**Volume per atom, formation energy and Debye temperature of crystals of space group Cm that contain sulfur**

This table gives 10 crystals of space group Cm that contain sulfur with their volume per atom, formation energy and Debye temperature, calculated in MACE with MACE-MPA-0.

| crystal | volume per atom (Å³) | formation energy (eV/atom) | elastic Debye temperature (K) |
|---|---|---|---|
| Al2GaInS6 | 20.73 | -0.80 | 347.76 |
| Zr2Ti2SeS7 | 22.46 | -1.35 | 311.54 |
| MgSnS3 | 22.66 | -0.67 | 287.39 |
| Zr2Sn2SeS7 | 24.65 | -0.90 | 257.27 |
| Zn4Cd2Se3S3 | 23.85 | -0.70 | 249.67 |
| Hf5Se3S | 21.26 | -1.03 | 243.50 |
| Zn3CdHg2S6 | 23.37 | -0.53 | 234.94 |
| Mg3Cd3Se4S2 | 27.41 | -0.97 | 219.33 |
| Cu2HgSnSeS3 | 22.82 | -0.30 | 218.23 |
| Tl3AsSe2S | 31.16 | -0.32 | 75.77 |

Debye temperature tends to be lower where volume per atom is larger. Compare Zr2Sn2SeS7 and Cu2HgSnSeS3. Zr2Sn2SeS7 has a larger volume per atom (24.65 Å³ vs 22.82 Å³), but its Debye temperature is higher: 257.27 K vs 218.23 K.